For 17 crystals that contain nickel, mean nearest-neighbour distance, Poisson's ratio and transverse speed of sound were calculated with PET-OMat-S using UPET. The results are listed below.

| crystal | structure | mean nearest-neighbour distance (Å) | Poisson's ratio | transverse speed of sound (km/s) |
|---|---|---|---|---|
| Al2NiAg | Heusler | 2.6372 | 0.374 | 2.329 |
| FeNiIr2 | P-6m2 | 2.5593 | 0.314 | 2.732 |
| Ti4Co4NiRu | P4/mmm | 2.5396 | 0.305 | 3.181 |
| Ni2Ru2SiGe3 | Pm | 2.3995 | 0.321 | 2.732 |
| NaNiO2 | C2/m | 2.0291 | 0.216 | 3.860 |
| Ni4CuAgSn2 | R-3m | 2.5651 | 0.420 | 1.581 |
| Ti2Al2Ni2CuRu | P4mm | 2.5750 | 0.326 | 3.037 |
| MgNi3C | Pm-3m | 2.0624 | 0.331 | 3.251 |
| Ni3Pt5Si6Ge2 | Pm | 2.3802 | 0.337 | 2.357 |
| CrNi10W | Cm | 2.4795 | 0.333 | 2.771 |
| HfCo2NiSi4 | Pm | 2.3531 | 0.345 | 2.721 |
| InNi | CsCl type | 2.7258 | 0.346 | 2.050 |
| CoNi3B2 | Fmm2 | 2.1203 | 0.326 | 3.517 |
| Al4NiRu3 | Im-3m | 2.5777 | 0.265 | 3.770 |
| NiPtIr2Si4 | Amm2 | 2.4102 | 0.343 | 2.473 |
| TiNiSi | half-Heusler | 2.4149 | 0.233 | 4.186 |
| HfNi4AsP | Cmmm | 2.3348 | 0.330 | 2.695 |

Values of transverse speed of sound range from 1.581 km/s for Ni4CuAgSn2 to 4.186 km/s for TiNiSi. Transverse speed of sound generally runs against Poisson's ratio: crystals whose Poisson's ratio is higher mostly have a lower transverse speed of sound. The tendency does not hold for MgNi3C and FeNiIr2. With Poisson's ratio values of 0.331 and 0.314, the transverse speed of sound of MgNi3C is higher: 3.251 km/s against 2.732 km/s. Of the crystals, 3 contain titanium. Their transverse speed of sound averages 3.468 km/s, against 2.774 km/s for the remainder.